This table holds calculated volume per atom and density for 14 crystals of space group Immm that contain oxygen. The method is SevenNet-0, and the program is SevenNet. The column with the mean atomic mass needs no calculation. The formula fixes it.

| crystal | volume per atom (Å³) | density (g/cm³) | mean atomic mass (u) |
|---|---|---|---|
| Hf2GeO6 | 10.413 | 9.31 | 58.4 |
| Hf3PbO8 | 13.113 | 9.19 | 72.6 |
| Hf3SiO8 | 11.507 | 8.32 | 57.6 |
| CuBiO2 | 16.939 | 7.46 | 76.1 |
| WMoSi2O8 | 9.874 | 6.50 | 38.7 |
| Sr2PbO3 | 18.391 | 6.48 | 71.7 |
| TiRu2GeO8 | 10.633 | 5.86 | 37.6 |
| Sr2PdO3 | 15.577 | 5.86 | 54.9 |
| Zr2TiO6 | 10.732 | 5.61 | 36.3 |
| Sc2TaNbO8 | 12.287 | 5.54 | 41.0 |
| TiGe3O8 | 10.018 | 5.44 | 32.8 |
| ZrTi2RuO8 | 11.441 | 5.03 | 34.7 |
| TiSi3O8 | 8.676 | 4.15 | 21.7 |
| Mg4ZnO5 | 9.743 | 4.13 | 24.3 |

The density ranges from 4.13 g/cm³ for Mg4ZnO5 up to 9.31 g/cm³ for Hf2GeO6. Crystals with a higher density mostly have a higher mean atomic mass too. Hf2GeO6 and CuBiO2 go against this. Hf2GeO6 has the higher density, 9.31 g/cm³ to 7.46 g/cm³, while its mean atomic mass of 58.4 u is lower than the 76.1 u of CuBiO2. Volume per atom: 16.939 Å³ for CuBiO2, 10.413 Å³ for Hf2GeO6. Density is mean atomic mass over this volume, so although the atoms of CuBiO2 are heavier, the larger volume makes it the less dense of the two. Split the table: 3 crystals contain hafnium. Their mean density is 8.94 g/cm³, against 5.64 g/cm³ for the rest. The density of WMoSi2O8 is 6.50 g/cm³, that of Sr2PbO3 6.48 g/cm³, close to each other. Yet the mean atomic mass is 38.7 u for WMoSi2O8 and 71.7 u for Sr2PbO3.